We calculate the density and volume per atom of 12 crystals that contain carbon with r2SCAN, using VASP, and collect the results in the table below. We take the mean atomic mass from the formula, so it does not depend on the calculations.

```
crystal   structure  density (g/cm³)  volume per atom (Å³)  mean atomic mass (u)
HfTaC2         P2/m             13.6                 11.71                  95.9
CrW2MoC4       Pmm2             11.8                  9.95                  70.5
ZrHf4C5        Immm             11.4                 12.57                  86.5
Hf2WSiC4       P3m1              9.3                 13.71                  77.1
WSiC2        P6_3mc              8.4                 11.66                  59.0
Zr4CN3         R-3m              7.1                 12.33                  52.4
Ti3CdC        Pm-3m              5.9                 15.11                  53.6
Ge3Sn4C       P-43m              5.8                 25.18                  88.1
Zr3AlC2    P6_3/mmc              5.6                 16.00                  54.1
CaIn2C2        P2/m              5.4                 18.18                  58.7
MgSnSeC        Pmm2              4.7                 20.77                  58.5
Si5Ge5C2       P3m1              4.0                 18.04                  44.0
```

Of all crystals listed, HfTaC2 shows the highest density, at 13.6 g/cm³, while Si5Ge5C2 shows the lowest, at 4.0 g/cm³. Crystals with a larger volume per atom tend to have a lower density, although the trend is not strict. Ge3Sn4C departs from this trend: its volume per atom is larger than that of Si5Ge5C2 (25.18 Å³ against 18.04 Å³), yet its density is higher (5.8 g/cm³ against 4.0 g/cm³). Compared with Si5Ge5C2, Ge3Sn4C has both a larger volume per atom and heavier atoms on average (88.1 u against 44.0 u). Because density is the mean atomic mass divided by the volume per atom, the heavier atoms make Ge3Sn4C the denser of the two. For the 3 crystals that contain hafnium, we find a mean density of 11.4 g/cm³. The remaining crystals average 6.5 g/cm³. ZrHf4C5 and Zr4CN3 have nearly the same volume per atom (12.57 Å³ and 12.33 Å³), but their density differs clearly (11.4 g/cm³ against 7.1 g/cm³).